The values in the table were not taken from experiment but calculated with PBEsol in VASP 6.6.1: they gave the formation energy, density and effective electron mass of 11 crystals that contain antimony.

| crystal | structure | formation energy (eV/atom) | density (g/cm³) | electron mass (mₑ) |
|---|---|---|---|---|
| Al2BSbP2 | P3m1 | -0.2323 | 3.5 | 0.4 |
| Ca4SbBr2N | I-4m2 | -1.3495 | 3.7 | 0.4 |
| RbMgSb | P4/nmm | -0.5817 | 3.8 | 0.3 |
| Al2Ga2SbAsP2 | Cm | -0.3227 | 4.1 | 0.1 |
| Al4Sb3As | I-42m | -0.1788 | 4.1 | 0.2 |
| Rb2LiSbI6 | Fm-3m | -1.1361 | 4.4 | 0.3 |
| Al3In2SbAs4 | Cm | -0.2717 | 4.7 | 0.1 |
| K2BiSbO4 | C2 | -1.5181 | 5.3 | 0.6 |
| CaPbSb4O12 | P-31m | -1.7609 | 6.1 | 0.4 |
| LaAl2SbO6 | R32 | -2.7680 | 6.4 | 0.3 |
| BaSbO3 | R-3 | -2.1641 | 6.8 | 0.3 |

When the crystals were compared by formation energy and by density, a higher formation energy was mostly matched by a lower density. For Al3In2SbAs4 compared with Ca4SbBr2N, the tendency was reversed. The formation energy was -0.2717 eV/atom against -1.3495 eV/atom, while the density was 4.7 g/cm³ against 3.7 g/cm³, so Al3In2SbAs4 had the higher formation energy and still the higher density. Of all entries, BaSbO3 had the highest density (6.8 g/cm³) and Al2BSbP2 the lowest density (3.5 g/cm³).